Here are the elastic constant C44, bulk modulus and lattice parameter c I got for 6 crystals of space group P6_222. All values were calculated in the unnamed code with PBEsol.

```
crystal  C44 (GPa)  bulk modulus (GPa)  c (Å)
MoSi2        149.4               221.5   6.57
TaSi2        141.7               197.3   6.55
MoSn2         74.1               138.4   7.41
WSi2         146.0               234.7   6.60
SrPt2Si       53.3               124.4   7.26
CrSi2        160.4               211.2   6.31
```

Of all the crystals in the table, WSi2 came out with the highest bulk modulus, 234.7 GPa, while SrPt2Si came out with the lowest bulk modulus, 124.4 GPa. Crystals with a higher elastic constant C44 mostly had a higher bulk modulus as well. One exception was CrSi2: its elastic constant C44 was higher than that of WSi2 (160.4 GPa against 146.0 GPa), yet its bulk modulus was lower (211.2 GPa against 234.7 GPa). With only one element replaced by the next one down its group, the bulk modulus went up each time (CrSi2 211.2 GPa, MoSi2 221.5 GPa, WSi2 234.7 GPa).